The table below gives the mean nearest-neighbour distance, work function and density of states near the Fermi level for 9 films with (001) faces. All numbers come from LDA calculations run in GPAW 26.7.0.

```
crystal          crystal structure                     film  mean nearest-neighbour distance (Å)  work function (eV)  DOS within 0.2 eV of the Fermi level (states/eV per atom)
Au2W7(001)                       –  14 Å, Au at the surface                                 2.71               5.355                                                       0.69
MoSiAs(001)                      –   8 Å, As at the surface                                 2.59               4.915                                                       0.69
Co2C(001)                     Pnnm                    5.7 Å                                 1.82               5.476                                                       1.54
HfSi(001)                     Pnma                   12.9 Å                                 2.53               4.276                                                       0.61
HfGe2(001)                    Cmcm                    5.6 Å                                 2.61               4.506                                                       0.50
PtMo(001)                        –  10 Å, Pt at the surface                                 2.67               5.385                                                       0.94
YTa(001)                         –  10 Å, Ta at the surface                                 3.04               4.305                                                       1.28
SiC(001)                 rock salt                   12.2 Å                                 2.00               4.799                                                       0.23
Lu2Hf3Ge10(001)                  –   9 Å, Lu at the surface                                 2.62               4.083                                                       0.47
```

The mean nearest-neighbour distance ranges from 1.82 Å for Co2C(001) to 3.04 Å for YTa(001). There is no obvious pattern linking the mean nearest-neighbour distance to the density of states near the Fermi level in these data.